The substitution energy and density of states near the Fermi level of 11 selenium-doped crystals were calculated with PBE, using GPAW 26.7.0, and are given in the table.

```
crystal     crystal structure                                                               defect  substitution energy (eV)  DOS within 0.4 eV of the Fermi level (states/eV per atom)
Al2PN                    C222  Se-doped, +0.8% biaxial strain in the (110) plane, cell of 32 atoms                    −0.437                                                       0.06
Ga3Sb2As                 P3m1                                           Se-doped, cell of 24 atoms                    −0.021                                                       0.12
AlB4Sb5                   R3m                                           Se-doped, cell of 30 atoms                     1.187                                                       0.18
CuAgAs2Te2             Pmn2_1                                           Se-doped, cell of 24 atoms                    −0.213                                                       0.23
Y2C2IBr                     –                                    Se-doped, sheet, cell of 24 atoms                     0.877                                                       0.25
Sc2PBr3                P4/mmm                                           Se-doped, cell of 24 atoms                    −1.759                                                       0.28
CuSi2P3                  P3m1                                           Se-doped, cell of 24 atoms                     1.124                                                       0.39
Na2Re2AsP                P4mm    Se-doped, +3% biaxial strain in the (001) plane, cell of 24 atoms                     0.708                                                       0.51
NiPS                    P2_13                                           Se-doped, cell of 24 atoms                     0.324                                                       0.52
MnS                 rock salt                                           Se-doped, cell of 32 atoms                     0.401                                                       0.54
TaC                   WC type                                           Se-doped, cell of 36 atoms                     0.191                                                       0.62
```

No clear relation between substitution energy and density of states near the Fermi level shows in this table. Substitution energy is highest for Se-doped AlB4Sb5 (1.187 eV) and lowest for Se-doped Sc2PBr3 (−1.759 eV). All defects are neutral, with energies referred to atoms exchanged with the pure elements.